We ran PET-OMAD-S calculations in UPET 0.3.1 on 16 crystals that contain palladium and collected their mean nearest-neighbour distance and formation energy in the table below. The mean atomic mass is not a calculated result. It follows directly from the formula.

| crystal | mean nearest-neighbour distance (Å) | formation energy (eV/atom) | mean atomic mass (u) |
|---|---|---|---|
| ZrPdSi2 (Pmn2_1) | 2.562 | −0.7443 | 63 |
| PdSi (CsCl type) | 2.621 | −0.3519 | 67 |
| TiPd2PtSi4 (Pm) | 2.468 | −0.5844 | 71 |
| K2Pd3Se4 (Fddd) | 2.672 | −0.6928 | 79 |
| SrPd2Ge2 (I4/mmm) | 2.677 | −0.7401 | 89 |
| InPd2P (Pmn2_1) | 2.499 | −0.5048 | 90 |
| BaZnPdAs2 (C2/m) | 2.695 | −0.6905 | 92 |
| PdPtSiGe (Cc) | 2.457 | −0.6056 | 101 |
| Pd4Te5Se3 (R3) | 2.644 | −0.2936 | 108 |
| Pd3Sn (Cu3Au type) | 2.809 | −0.5463 | 109 |
| PdSn (Pnma) | 2.655 | −0.5776 | 113 |
| AuPdSn8 (P2/c) | 2.801 | −0.2043 | 125 |
| HfInPd2 (Heusler) | 2.817 | −0.7170 | 127 |
| InAuPd (half-Heusler) | 2.703 | −0.1140 | 139 |
| LaPd2Pb (P4/mmm) | 3.050 | −0.5831 | 140 |
| Ta2Pd5Ir5 (P2/c) | 2.690 | −0.3692 | 155 |

No crystal in the table has a mean nearest-neighbour distance above that of LaPd2Pb (3.050 Å) or below that of PdPtSiGe (2.457 Å). The mean atomic mass and the mean nearest-neighbour distance mostly rise together here, with a few crystals out of step. For PdPtSiGe and PdSi the rule breaks down. The mean atomic mass is 101 u for PdPtSiGe and 67 u for PdSi, while the mean nearest-neighbour distance is 2.457 Å for PdPtSiGe and 2.621 Å for PdSi, so the mean nearest-neighbour distance of PdPtSiGe is smaller.